Calculated minimum optical phonon frequency and mean nearest-neighbour distance of crystals of space group P4/nmm

Using VASP at the PBE+D3(BJ) level, we obtain the minimum optical phonon frequency and mean nearest-neighbour distance of 8 crystals of space group P4/nmm, listed in the table.

```json
[
  {"crystal": "SrHCl", "min. optical phonon at Γ (cm⁻¹)": 100.24, "mean nearest-neighbour distance (Å)": 2.67},
  {"crystal": "BiIO", "min. optical phonon at Γ (cm⁻¹)": 51.71, "mean nearest-neighbour distance (Å)": 2.69},
  {"crystal": "Sb2Se", "min. optical phonon at Γ (cm⁻¹)": 11.79, "mean nearest-neighbour distance (Å)": 2.94},
  {"crystal": "LaBiTe2O", "min. optical phonon at Γ (cm⁻¹)": 20.54, "mean nearest-neighbour distance (Å)": 2.73},
  {"crystal": "CdO", "min. optical phonon at Γ (cm⁻¹)": -219.36, "mean nearest-neighbour distance (Å)": 2.28},
  {"crystal": "LiBiSO", "min. optical phonon at Γ (cm⁻¹)": 67.38, "mean nearest-neighbour distance (Å)": 2.36},
  {"crystal": "GdBrO", "min. optical phonon at Γ (cm⁻¹)": 78.01, "mean nearest-neighbour distance (Å)": 2.57},
  {"crystal": "ZnSn2O3", "min. optical phonon at Γ (cm⁻¹)": -120.04, "mean nearest-neighbour distance (Å)": 2.17}
]
```

Comparing the mean nearest-neighbour distance with the minimum optical phonon frequency, we see no consistent pattern. The minimum optical phonon frequency spans from -219.36 cm⁻¹ for CdO to 100.24 cm⁻¹ for SrHCl.

We list imaginary phonon frequencies as negative numbers. Any negative entry therefore means that the structure is unstable in the given form.